A table of minimum direct gaps for crystals of three elements

For 10 crystals of three elements, we calculated the minimum direct gaps using PBE0@PBE as implemented in GPAW, and the results are collected here. We used structures previously relaxed at the PBE level. Unlike the other columns, the mean atomic mass follows from the composition.

```
crystal           mean atomic mass (u)  minimum direct gap (eV)
AlB2N3 (I-4m2)                   15.10                      5.7
AlBN2 (R3m)                      16.45                      6.0
AlBP2 (R3m)                      24.93                      2.9
YAl3N4 (Cmmm)                    28.23                      3.7
AlGa2P3 (Cmc2_1)                 43.23                      3.0
Ge2SnN4 (P2_1/m)                 45.71                      2.9
HfGeO4 (Pnc2)                    52.52                      5.5
CdSnO3 (C2/m)                    55.82                      2.5
MgPbO3 (R3c)                     55.90                      2.5
Pb4SeS3 (Pm-3m)                 125.49                      1.5
```

The minimum direct gap is largest for AlBN2 (6.0 eV) and smallest for Pb4SeS3 (1.5 eV). The mean atomic mass and the minimum direct gap broadly move in opposite directions: where the mean atomic mass is higher, the minimum direct gap is mostly smaller. An exception appears for HfGeO4 and AlBP2, where HfGeO4 has the higher mean atomic mass (52.52 u against 24.93 u) but a larger minimum direct gap (5.5 eV against 2.9 eV). For the 3 crystals that contain boron, the minimum direct gap averages 4.9 eV. The other crystals average 3.1 eV.